This table covers 7 point defects in crystals that contain iodine. Its columns give the change in volume per atom and distance to the site's neighbours, computed with PBE+D3(BJ) using the unnamed code.

| crystal | crystal structure | defect | change in volume (%) | mean distance to neighbours (Å) |
|---|---|---|---|---|
| KYI2F2 | R3m | Te-doped, cell of 24 atoms | −0.078 | 3.2075 |
| SnPb2I6 | P-3m1 | Te-doped, cell of 36 atoms | −1.242 | 3.1107 |
| AgSbI4 | P3m1 | As-doped, cell of 24 atoms | −1.469 | 2.9831 |
| BiI | P-1 | Br-doped, cell of 32 atoms | −0.704 | 2.9574 |
| Bi2TeI | R-3m | As-doped, cell of 32 atoms | −1.919 | 2.8514 |
| Au2IBr | Amm2 | Te-doped, cell of 32 atoms | −0.753 | 2.6347 |
| NbI2O | C2 | 25% Ta | −0.236 | 1.9410 |

Te-doped KYI2F2 has the largest distance to the site's neighbours here, 3.2075 Å. NbI2O with 25% Ta has the smallest, 1.9410 Å. Now compare the distance to the site's neighbours with the change in volume per atom. In this table there is no clear relation between them. The distance to the site's neighbours of As-doped AgSbI4 is 2.9831 Å. That of Br-doped BiI is 2.9574 Å, nearly the same. But their change in volume per atom values, −1.469 % and −0.704 %, are clearly apart.